## Computed values for crystals with the half-Heusler structure: mean nearest-neighbour distance and band gap

For 14 crystals with the half-Heusler structure, the mean nearest-neighbour distance and band gap were calculated with r2SCAN+rVV10, using VASP, and are collected in the table below.

| crystal | mean nearest-neighbour distance (Å) | band gap (eV) |
|---|---|---|
| LiMgAs | 2.6624 | 1.708 |
| LiZnP | 2.4639 | 1.524 |
| TaCoSi | 2.4181 | 1.441 |
| TiCoSb | 2.5296 | 1.187 |
| TiPtGe | 2.5712 | 1.102 |
| NbCoSi | 2.4193 | 1.080 |
| VCoSi | 2.3260 | 0.807 |
| TiNiGe | 2.4295 | 0.724 |
| ThPdSn | 2.9273 | 0.438 |
| LiCdAs | 2.7113 | 0.429 |
| RuMoSi | 2.5006 | 0.000 |
| RuWSi | 2.5070 | 0.000 |
| NaZnN | 2.2751 | 0.000 |
| CoWSi | 2.3864 | 0.000 |

In this table, the mean nearest-neighbour distance and the band gap show no clear relation to each other. The mean nearest-neighbour distance ranges from 2.2751 Å for NaZnN to 2.9273 Å for ThPdSn.